Outward shift of the neighbours, defect formation energy, density of states near the Fermi level and maximum shift of a host atom across point defects in crystals that contain tungsten

For 12 point defects in crystals that contain tungsten, the outward shift of the neighbours, defect formation energy, density of states near the Fermi level and maximum shift of a host atom were computed at the PBEsol level with the unnamed plane-wave code. The table gives the results.

```
crystal    crystal structure                                                            defect  mean outward shift of neighbours (Å)  defect formation energy (eV)  DOS within 0.4 eV of the Fermi level (states/eV per atom)  max. shift of a host atom (Å)
Ta8W                  I4/mmm                        Ta vacancy (8-fold site), cell of 26 atoms                                −0.102                           3.2                                                       1.17                            0.1
Ta3WMo2                 Amm2                 Ta-on-Mo antisite (8-fold site), cell of 24 atoms                                 0.029                           0.2                                                       0.72                            0.0
W6Mo                    C2/m                W vacancy (next to 1 Mo and 7 W), cell of 27 atoms                                −0.025                           3.5                                                       0.50                            0.0
NbWSe2S2                   –  Se-on-S antisite (next to 1 Nb and 2 W), sheet, cell of 36 atoms                                 0.018                           0.4                                                       0.48                            0.1
TaWN2                   Pmm2                                W-on-Ta antisite, cell of 32 atoms                                −0.002                           2.1                                                       0.40                            0.0
WMoB                    P3m1                                W-on-Mo antisite, cell of 27 atoms                                 0.003                           0.0                                                       0.39                            0.0
VW4Si7Ge3                 Cm                        Si vacancy (site 4 of 7), cell of 29 atoms                                −0.013                           3.0                                                       0.39                            0.1
WMo7N8                  Pmm2                        Mo vacancy (site 1 of 5), cell of 31 atoms                                 0.026                           1.4                                                       0.37                            0.2
Hf3W3C5                   Cm                  W-on-Hf antisite (site 2 of 2), cell of 33 atoms                                −0.035                           2.3                                                       0.36                            0.1
WSiGe                     Cm         Ge vacancy (next to 2 Ge, 3 Si and 5 W), cell of 35 atoms                                −0.059                           1.9                                                       0.30                            0.2
WSnO4                 I4_1md                                      Sn vacancy, cell of 23 atoms                                 0.092                           0.4                                                       0.30                            0.2
Al10WMo                 P312                        Al vacancy (site 2 of 5), cell of 35 atoms                                −0.040                           2.1                                                       0.28                            0.1
```

The W vacancy in W6Mo reaches the highest defect formation energy in the table (3.5 eV), while the W-on-Mo antisite in WMoB has the lowest (0.0 eV). Crystals with a higher defect formation energy mostly have a smaller outward shift of the neighbours. The Si vacancy in VW4Si7Ge3 and the Ge vacancy in WSiGe go against this tendency. The Si vacancy in VW4Si7Ge3 has the higher defect formation energy (3.0 eV against 1.9 eV), yet its outward shift of the neighbours, −0.013 Å, is larger than that of the Ge vacancy in WSiGe, −0.059 Å. The defects are neutral, and their energies are for atoms exchanged with the pure elements.